Films with (001) faces that contain oxygen and their electron affinity, band gap and ionisation energy

The table lists the electron affinity, band gap and ionisation energy of 9 films with (001) faces that contain oxygen. All values were calculated with LAK in VASP. The atomic positions and cells had already been relaxed with PBE.

<table>
<tr><th>crystal</th><th>crystal structure</th><th>film</th><th>electron affinity (eV)</th><th>band gap (eV)</th><th>ionisation energy (eV)</th></tr>
<tr><td>NaBiO2(001)</td><td>C2/c</td><td>9.6 Å</td><td>2.363</td><td>2.35</td><td>4.7</td></tr>
<tr><td>Ag2SO4(001)</td><td>Fddd</td><td>9.2 Å</td><td>4.845</td><td>1.87</td><td>6.7</td></tr>
<tr><td>KSeClO3(001)</td><td>–</td><td>7 Å, Se at the surface</td><td>4.430</td><td>1.60</td><td>6.0</td></tr>
<tr><td>ZnSn2O5(001)</td><td>Cmcm</td><td>10.4 Å</td><td>5.720</td><td>1.18</td><td>6.9</td></tr>
<tr><td>LuScO3(001)</td><td>C2/m</td><td>5.9 Å</td><td>2.347</td><td>4.04</td><td>6.4</td></tr>
<tr><td>TiO2(001)</td><td>Pnma</td><td>9.1 Å</td><td>3.900</td><td>3.03</td><td>6.9</td></tr>
<tr><td>AlPO4(001)</td><td>P2_1</td><td>13.5 Å</td><td>3.305</td><td>4.97</td><td>8.3</td></tr>
<tr><td>SrO(001)</td><td>rock salt</td><td>10.4 Å</td><td>1.149</td><td>2.69</td><td>3.8</td></tr>
<tr><td>LuNbO4(001)</td><td>P2_1</td><td>10.7 Å</td><td>1.239</td><td>2.85</td><td>4.1</td></tr>
</table>

- The ionisation energy ranges from 3.8 eV for SrO(001) to 8.3 eV for AlPO4(001).
- The ionisation energy and the electron affinity tend to rise together. There may be exceptions.
- The tendency does not hold for AlPO4(001) and Ag2SO4(001). The ionisation energy of AlPO4(001) is 8.3 eV, that of Ag2SO4(001) is 6.7 eV. The electron affinity of AlPO4(001) is 3.305 eV, that of Ag2SO4(001) is 4.845 eV, so it is smaller for AlPO4(001).